The surface energy and electron affinity shown for these 9 films with (11-20) faces come from r2SCAN calculations run in VASP.

| crystal | crystal structure | film | surface energy (J/m²) | electron affinity (eV) |
|---|---|---|---|---|
| Al2O3(11-20) | R3m | 9.0 Å | 1.7 | 2.9 |
| CdO(11-20) | wurtzite | 7.3 Å | 0.9 | 5.0 |
| Al3GaP2N2(11-20) | P3m1 | 5.2 Å | 0.8 | 4.0 |
| MgBe2As2(11-20) | P-3m1 | 11.3 Å | 0.8 | 3.6 |
| Ga4SbAsP2(11-20) | R3m | 10.2 Å | 0.6 | 4.2 |
| In5Sb2P3(11-20) | R3m | 6.5 Å | 0.5 | 4.4 |
| Pb2TeS(11-20) | R-3m | 6.5 Å | 0.5 | 4.4 |
| ZnAlSbTe(11-20) | R3m | 6.5 Å | 0.5 | 4.5 |
| MgTe(11-20) | wurtzite | 13.7 Å | 0.4 | 2.9 |

No clear link between the electron affinity and the surface energy appears in these data.